Mean nearest-neighbour distance and density of states near the Fermi level across sheets that contain tellurium

The table lists the mean nearest-neighbour distance and density of states near the Fermi level of 6 sheets that contain tellurium, calculated with PBEsol in CP2K.

```
crystal,mean nearest-neighbour distance (Å),DOS within 0.2 eV of the Fermi level (states/eV per atom)
TaWTe4,2.7540,0.7
HfWTe4,2.7884,0.6
VWTe4,2.7268,0.5
NbWTe4,2.7879,0.4
TaMoTe4,2.7833,0.3
WMoTe4,2.7551,0.2
```

Of all entries, TaWTe4 has the highest density of states near the Fermi level, at 0.7 states/eV per atom, and WMoTe4 the lowest, at 0.2 states/eV per atom. In this table, mean nearest-neighbour distance and density of states near the Fermi level show no clear relation. TaWTe4 and WMoTe4 have nearly the same mean nearest-neighbour distance (2.7540 Å and 2.7551 Å) but clearly different densities of states near the Fermi level (0.7 states/eV per atom and 0.2 states/eV per atom).